Calculated elastic constant C11, volume per atom and elastic constant C44 for crystals that contain tellurium

Calculated here with LDA in SIESTA 5.4.2: elastic constant C11, volume per atom and elastic constant C44 of 11 crystals that contain tellurium, one row per crystal.

```
crystal       structure  C11 (GPa)  volume per atom (Å³)  C44 (GPa)
CdHg3Te4          P-43m         61                 34.12       20.3
HgTe        zinc blende         65                 33.69       23.6
AlAgHg2Te4        I-42m         67                 31.53       21.7
AlCd2AgTe4        I-42m         64                 31.30       21.8
CdAg2GeTe4        I-42m         62                 30.89       18.6
In2TeSe             R3m         65                 30.66       13.8
AlAgTe2           I-42d         75                 29.11       25.6
Zn2TeSe            P3m1         90                 25.09       19.3
PtTe2         CdI2 type        157                 24.11       41.6
MoTeS               R3m        190                 20.07       25.7
ReTeS            P6_3mc        166                 19.54       24.8
```

- At the top of the range sits MoTeS, with an elastic constant C11 of 190 GPa. CdHg3Te4 is at the bottom with 61 GPa.
- Sorting by elastic constant C11 roughly reverses the order by volume per atom, with a higher elastic constant C11 usually meaning a smaller volume per atom.
- Not every pair follows the tendency. The elastic constant C11 of HgTe is higher than that of CdAg2GeTe4 (65 GPa versus 62 GPa), while its volume per atom of 33.69 Å³ is larger than the 30.89 Å³ of CdAg2GeTe4.
- Averaged over the 3 crystals that contain cadmium, the elastic constant C11 is 62 GPa. The remaining crystals average 109 GPa.